# Computed maximum atomic spin moment and maximum gap near the Fermi level for point defects in crystals that contain oxygen

The maximum atomic spin moment and maximum gap near the Fermi level below are computed values. We got them with PBEsol+D3 in SIESTA 5.4.2, for 21 point defects in crystals that contain oxygen. Structures first, then these numbers. The structures were relaxed with PBEsol.

```
crystal    crystal structure                                                                defect  max. spin moment of an atom (μB)  max. gap near the Fermi level (eV)
Si2SnO6                 C2/c                                          Sn vacancy, cell of 35 atoms                               1.0                                2.93
Na2AlGaO4                 Pc                                          Ga vacancy, cell of 31 atoms                               0.7                                2.92
La2O3                   C2/m  N-doped, −4.5% biaxial strain in the (11-20) plane, cell of 25 atoms                               0.7                                2.20
In2CdO4               spinel                                             N-doped, cell of 28 atoms                               0.6                                0.29
GaIn3O6                   R3                            In vacancy (site 1 of 3), cell of 39 atoms                               0.4                                1.23
LiBO2                  I-42d                                      H interstitial, cell of 33 atoms                               0.4                                2.55
Al3GaO6                   R3                                          Ga vacancy, cell of 39 atoms                               0.4                                4.49
MgZn3O4                I-42m                            Zn vacancy (site 2 of 2), cell of 31 atoms                               0.4                                1.36
MgZn4O5                   Cm                                             N-doped, cell of 30 atoms                               0.4                                0.95
AlGaO3                   R32                                          Al vacancy, cell of 39 atoms                               0.4                                3.73
Al2O3                   C2/m                                            Ge-doped, cell of 60 atoms                               0.3                                2.93
Mg6ZnO7                 C2/m                            Mg vacancy (site 3 of 3), cell of 41 atoms                               0.3                                3.71
SiCO4                   P2_1                                            Ga-doped, cell of 24 atoms                               0.3                                5.19
SrLaGaO4                I4mm                                            Pb-doped, cell of 35 atoms                               0.2                                1.72
ZnSiO3                   R32                                          Zn vacancy, cell of 39 atoms                               0.2                                3.35
BeSO4                    I-4                                      F interstitial, cell of 31 atoms                               0.2                                6.62
Bi2SeO2               I4/mmm                                             N-doped, cell of 25 atoms                               0.2                                0.63
Mg2GeSnO6                 R3                                            In-doped, cell of 40 atoms                               0.1                                2.78
KClO3                 P2_1/m                                           K vacancy, cell of 39 atoms                               0.1                                5.32
LiLa4AuO8               Cmmm                                            Ba-doped, cell of 28 atoms                               0.1                                1.58
LiNO3                   R-3c                                          Li vacancy, cell of 39 atoms                               0.1                                2.97
```

The maximum atomic spin moment doesn't tell you much about the maximum gap near the Fermi level here. They aren't related in any clear way.